In this example, 8 crystals of space group Cmmm are compared. Their density, maximum zone-centre phonon frequency without LO shift and Young's modulus were calculated with EAM, using LAMMPS.

```
crystal    density (g/cm³)  max. phonon at Γ, no LO shift (cm⁻¹)  Young's modulus (GPa)
Fe2CoNi               8.38                                   297                 125.44
Fe2CoCu               8.32                                   285                 112.33
Fe3Ni2Pt             11.51                                   285                 124.17
Fe2CoPd               9.18                                   270                 135.86
TaW5                 18.87                                   226                 359.85
Fe2CoPt              12.74                                   269                 121.34
FeCoPd2              10.28                                   255                 158.75
Co3Ni2Pd5            10.43                                   257                 155.31
```

When the crystals are compared in pairs, the one with the higher maximum zone-centre phonon frequency without LO shift usually has the lower Young's modulus. The trend does not hold everywhere. Compared with Fe2CoPt, Fe2CoNi has a higher maximum zone-centre phonon frequency without LO shift (297 cm⁻¹ against 269 cm⁻¹), but its Young's modulus is higher (125.44 GPa against 121.34 GPa).

A single element is replaced by the next one down its group in the series Fe2CoNi 125.44 GPa, Fe2CoPd 135.86 GPa, Fe2CoPt 121.34 GPa. Here the Young's modulus does not change in one direction throughout. The highest Young's modulus in the table is found for TaW5 (359.85 GPa), and the lowest Young's modulus for Fe2CoCu (112.33 GPa).